Crystals that contain copper: net spin moments per atom

Calculations with CP2K at the PBEsol level furnish the net spin moments per atom of the 12 crystals that contain copper collected in the following table. All structures had been relaxed beforehand at the PBE level. The mean atomic mass is not a result of the calculations but follows directly from the chemical formula.

| crystal | net moment per atom (μB) | mean atomic mass (u) |
|---|---|---|
| CoCuC2 (Amm2) | 0.000 | 36.6 |
| MgZn3Cu2O6 (R3) | 0.166 | 37.0 |
| Ga2CuO4 (spinel) | 0.000 | 38.1 |
| ScMn2CuS4 (P4/mmm) | 0.343 | 43.3 |
| Al2CoCu (P-6m2) | 0.000 | 44.1 |
| Ti7Al4Cu3 (P4mm) | 0.000 | 45.3 |
| MnCu2SnS4 (I-42m) | 0.610 | 53.6 |
| Ni3Cu (I4/mmm) | 0.421 | 59.9 |
| Co3Cu (P-6m2) | 1.242 | 60.1 |
| CoCuRu2 (P-6m2) | 0.324 | 81.2 |
| MnCu2SnTe4 (I-42m) | 0.574 | 101.4 |
| CoCuPt2 (P-6m2) | 0.615 | 128.2 |

In most cases, the crystal with the higher mean atomic mass of a given pair is also the one with the larger net spin moment per atom. Compare CoCuRu2 with MnCu2SnS4. With 81.2 u against 53.6 u, CoCuRu2 has a higher mean atomic mass, yet its net spin moment per atom of 0.324 μB is smaller than the 0.610 μB of MnCu2SnS4. A similar departure is seen for Al2CoCu relative to MgZn3Cu2O6: with a mean atomic mass of 44.1 u against 37.0 u, Al2CoCu has the higher value, and yet its net spin moment per atom is smaller, 0.000 μB compared with 0.166 μB for MgZn3Cu2O6.